Calculated volume per atom, maximum zone-centre phonon frequency without LO shift and minimum optical phonon frequency of crystals of space group P-3m1

We calculated the volume per atom, maximum zone-centre phonon frequency without LO shift and minimum optical phonon frequency of 20 crystals of space group P-3m1 with MACE-MPA-0. The runs were done in MACE. The table shows the results. Mean atomic mass is fixed by the formula. It is not an output of the calculations.

```json
[
  {"crystal": "Mg2CuO3", "volume per atom (Å³)": 9.73, "max. phonon at Γ, no LO shift (cm⁻¹)": 512.97, "mean atomic mass (u)": 27, "min. optical phonon at Γ (cm⁻¹)": 43},
  {"crystal": "Ca3HfTi2O9", "volume per atom (Å³)": 12.54, "max. phonon at Γ, no LO shift (cm⁻¹)": 886.38, "mean atomic mass (u)": 36, "min. optical phonon at Γ (cm⁻¹)": -179},
  {"crystal": "AlGa3Cu4O8", "volume per atom (Å³)": 11.16, "max. phonon at Γ, no LO shift (cm⁻¹)": 717.42, "mean atomic mass (u)": 39, "min. optical phonon at Γ (cm⁻¹)": 32},
  {"crystal": "LuScTi2O6", "volume per atom (Å³)": 12.07, "max. phonon at Γ, no LO shift (cm⁻¹)": 575.87, "mean atomic mass (u)": 41, "min. optical phonon at Γ (cm⁻¹)": 70},
  {"crystal": "Ni2RuSi6", "volume per atom (Å³)": 14.02, "max. phonon at Γ, no LO shift (cm⁻¹)": 327.34, "mean atomic mass (u)": 43, "min. optical phonon at Γ (cm⁻¹)": 62},
  {"crystal": "BaSr2Zr3O9", "volume per atom (Å³)": 15.00, "max. phonon at Γ, no LO shift (cm⁻¹)": 780.27, "mean atomic mass (u)": 49, "min. optical phonon at Γ (cm⁻¹)": -135},
  {"crystal": "LaLuSc2O6", "volume per atom (Å³)": 14.19, "max. phonon at Γ, no LO shift (cm⁻¹)": 660.29, "mean atomic mass (u)": 50, "min. optical phonon at Γ (cm⁻¹)": 67},
  {"crystal": "CdCu2SnO4", "volume per atom (Å³)": 14.98, "max. phonon at Γ, no LO shift (cm⁻¹)": 641.94, "mean atomic mass (u)": 53, "min. optical phonon at Γ (cm⁻¹)": 31},
  {"crystal": "Ti4In2BO", "volume per atom (Å³)": 15.25, "max. phonon at Γ, no LO shift (cm⁻¹)": 451.22, "mean atomic mass (u)": 56, "min. optical phonon at Γ (cm⁻¹)": 60},
  {"crystal": "ScIn2BiO6", "volume per atom (Å³)": 14.47, "max. phonon at Γ, no LO shift (cm⁻¹)": 577.31, "mean atomic mass (u)": 58, "min. optical phonon at Γ (cm⁻¹)": -70},
  {"crystal": "Fe3Co2Pd", "volume per atom (Å³)": 12.50, "max. phonon at Γ, no LO shift (cm⁻¹)": 253.70, "mean atomic mass (u)": 65, "min. optical phonon at Γ (cm⁻¹)": 126},
  {"crystal": "SrNb2Pb3O9", "volume per atom (Å³)": 16.43, "max. phonon at Γ, no LO shift (cm⁻¹)": 810.46, "mean atomic mass (u)": 69, "min. optical phonon at Γ (cm⁻¹)": -138},
  {"crystal": "WMo2N3", "volume per atom (Å³)": 9.95, "max. phonon at Γ, no LO shift (cm⁻¹)": 643.41, "mean atomic mass (u)": 70, "min. optical phonon at Γ (cm⁻¹)": 68},
  {"crystal": "CsRbCl2", "volume per atom (Å³)": 39.95, "max. phonon at Γ, no LO shift (cm⁻¹)": 142.32, "mean atomic mass (u)": 72, "min. optical phonon at Γ (cm⁻¹)": 41},
  {"crystal": "ZrHf2Pb3O9", "volume per atom (Å³)": 14.62, "max. phonon at Γ, no LO shift (cm⁻¹)": 799.53, "mean atomic mass (u)": 81, "min. optical phonon at Γ (cm⁻¹)": -126},
  {"crystal": "CsNaI2", "volume per atom (Å³)": 46.23, "max. phonon at Γ, no LO shift (cm⁻¹)": 130.74, "mean atomic mass (u)": 102, "min. optical phonon at Γ (cm⁻¹)": 42},
  {"crystal": "GaIn2Sb3", "volume per atom (Å³)": 27.02, "max. phonon at Γ, no LO shift (cm⁻¹)": 102.30, "mean atomic mass (u)": 111, "min. optical phonon at Γ (cm⁻¹)": 48},
  {"crystal": "NiPdBi2", "volume per atom (Å³)": 21.43, "max. phonon at Γ, no LO shift (cm⁻¹)": 161.32, "mean atomic mass (u)": 146, "min. optical phonon at Γ (cm⁻¹)": 77},
  {"crystal": "ZnSnPb4Te6", "volume per atom (Å³)": 32.88, "max. phonon at Γ, no LO shift (cm⁻¹)": 138.12, "mean atomic mass (u)": 148, "min. optical phonon at Γ (cm⁻¹)": -30},
  {"crystal": "W2Mo", "volume per atom (Å³)": 15.93, "max. phonon at Γ, no LO shift (cm⁻¹)": 224.61, "mean atomic mass (u)": 155, "min. optical phonon at Γ (cm⁻¹)": 147}
]
```

Crystals with a higher mean atomic mass mostly have a larger volume per atom. One exception is WMo2N3. It has a higher mean atomic mass than BaSr2Zr3O9 (70 u against 49 u), but a smaller volume per atom (9.95 Å³ against 15.00 Å³).

Look at the sign of each phonon frequency. A negative sign marks an imaginary frequency, and the structure is then not stable in this form. Whether all of these crystals can be made is not settled by these calculations. Some are only on paper.